# Calculated density of states near the Fermi level and net spin moment per atom for crystals of space group P-4m2 that contain platinum

The table below lists the density of states near the Fermi level and net spin moment per atom of 6 crystals of space group P-4m2 that contain platinum, all calculated with r2SCAN in the unnamed code. The crystal structures were relaxed beforehand with PBEsol, not with the method used for these values.

| crystal | DOS within 0.2 eV of the Fermi level (states/eV per atom) | net moment per atom (μB) |
|---|---|---|
| FeNi3Pd3Pt | 0.78 | 0.81 |
| Mn3FeNi3Pt | 0.54 | 1.99 |
| FeNi3PtIr3 | 0.99 | 0.59 |
| FeNi3PtRu3 | 1.02 | 0.45 |
| FeCo3Ni3Pt | 0.77 | 1.38 |
| Fe3Co2Pt3 | 0.65 | 1.75 |

Net spin moment per atom and density of states near the Fermi level put the crystals in exactly opposite orders in this set. The density of states near the Fermi level ranges from 0.54 states/eV per atom for Mn3FeNi3Pt up to 1.02 states/eV per atom for FeNi3PtRu3.